# Values of effective hole mass, band gap and effective electron mass calculated for crystals of space group P3m1

The effective hole mass, band gap and effective electron mass reported here for 10 crystals of space group P3m1 are calculated values. They were obtained with Quantum ESPRESSO 7.5, using PBEsol. No conclusion about the synthesis of all of these crystals can be drawn from calculations of this type, and some of them have been described only on paper.

| crystal | hole mass (mₑ) | band gap (eV) | electron mass (mₑ) |
|---|---|---|---|
| Al3As2P | 0.3 | 1.253 | 0.32 |
| ZrSi5C6 | 0.3 | 0.695 | 0.31 |
| MgZn3Te2Se2 | 0.3 | 0.698 | 0.13 |
| Mg2HgS3 | 0.4 | 1.014 | 0.15 |
| Mg2Cd2SeS3 | 0.4 | 1.156 | 0.17 |
| Mg5HgTeSe5 | 0.4 | 0.522 | 0.12 |
| MgZn2S3 | 0.4 | 2.263 | 0.19 |
| Mg4TeSe3 | 0.5 | 1.593 | 0.19 |
| Al2GaN3 | 0.7 | 2.933 | 0.28 |
| Sc3Al2GaN6 | 0.7 | 2.585 | 0.34 |

Where the band gap is larger, the effective hole mass is mostly larger too. Counter to this tendency, the effective hole mass of Al3As2P (0.3 mₑ) is smaller than that of Mg5HgTeSe5 (0.4 mₑ), even though the band gap of Al3As2P is larger (1.253 eV vs 0.522 eV). The band gap is largest for Al2GaN3 (2.933 eV) and smallest for Mg5HgTeSe5 (0.522 eV). The 3 crystals that contain aluminium have a mean band gap of 2.257 eV, whereas the mean for the remaining crystals is 1.134 eV.